## Density of states near the Fermi level and elastic constant C12 of crystals that contain tin

Calculated density of states near the Fermi level and elastic constant C12 of 7 crystals that contain tin. Method PBEsol, program Quantum ESPRESSO.

| crystal | DOS within 0.2 eV of the Fermi level (states/eV per atom) | C12 (GPa) |
|---|---|---|
| AgAuSn (I4/mmm) | 0.348 | 97 |
| SiGe2Sn3 (P3m1) | 0.152 | 35 |
| SnN (rock salt) | 0.455 | 116 |
| V3Sn (Pm-3n) | 1.474 | 160 |
| Hg2Sn (antifluorite) | 0.358 | 44 |
| YAg2Sn (Heusler) | 0.328 | 86 |
| LiPd2Sn (Heusler) | 0.398 | 124 |

Elastic constant C12 ranges from 35 GPa for SiGe2Sn3 to 160 GPa for V3Sn. On the whole, the higher the density of states near the Fermi level, the higher the elastic constant C12. Against the trend, SnN has a higher density of states near the Fermi level than LiPd2Sn, 0.455 states/eV per atom against 0.398 states/eV per atom, while its elastic constant C12 of 116 GPa is lower than the 124 GPa of LiPd2Sn.